**Computed maximum zone-centre phonon frequency without LO shift, mean nearest-neighbour distance and minimum optical phonon frequency for a set of crystals that contain ruthenium**

Calculations with PET-OMat-S in UPET supply the maximum zone-centre phonon frequency without LO shift, mean nearest-neighbour distance and minimum optical phonon frequency of the 16 crystals that contain ruthenium shown below.

| crystal | structure | max. phonon at Γ, no LO shift (cm⁻¹) | mean nearest-neighbour distance (Å) | min. optical phonon at Γ (cm⁻¹) |
|---|---|---|---|---|
| Ta4RuN5 | P-6m2 | 627.0 | 2.196 | −166.5 |
| Ir3RuSn4 | R3 | 194.2 | 2.753 | 70.2 |
| CoPdRuSi6 | P3m1 | 361.0 | 2.368 | 70.3 |
| RuMoN2 | P6_3/mmc | 554.0 | 2.146 | 72.7 |
| ThGa2Ru2 | I4/mmm | 269.2 | 2.629 | 73.6 |
| RuSb2 | Pnnm | 234.7 | 2.653 | 86.6 |
| La2FeRuSi2 | P-4m2 | 389.5 | 2.614 | 87.8 |
| Ti2RuSi2 | P4/mbm | 460.8 | 2.465 | 88.4 |
| Ce2FeRuSi2 | P-4m2 | 374.7 | 2.592 | 88.6 |
| Al4Co4NiRu | P4/mmm | 372.6 | 2.481 | 90.2 |
| Ti2TaRu3 | P4/mmm | 308.6 | 2.685 | 92.3 |
| PdRuSiGe | Pmn2_1 | 377.7 | 2.460 | 93.3 |
| CoNiRu | P3m1 | 258.9 | 2.516 | 115.6 |
| TiTaCoRu | Pmmm | 265.9 | 2.665 | 118.1 |
| Zr2NiRuSi2 | R-3m | 286.8 | 2.518 | 119.0 |
| AlCuRu2 | Heusler | 316.1 | 2.585 | 137.1 |

Of the crystals in the table, AlCuRu2 has the highest minimum optical phonon frequency, at 137.1 cm⁻¹, and Ta4RuN5 the lowest, at −166.5 cm⁻¹. For the crystals listed, knowledge of the maximum zone-centre phonon frequency without LO shift gives little indication of the minimum optical phonon frequency. Of the crystals listed, 3 contain tantalum. Their mean minimum optical phonon frequency is 14.6 cm⁻¹, compared with 91.8 cm⁻¹ for the others.

In the table of phonon frequencies, a negative entry denotes an imaginary frequency. Such a value indicates that the structure is not stable in the form given.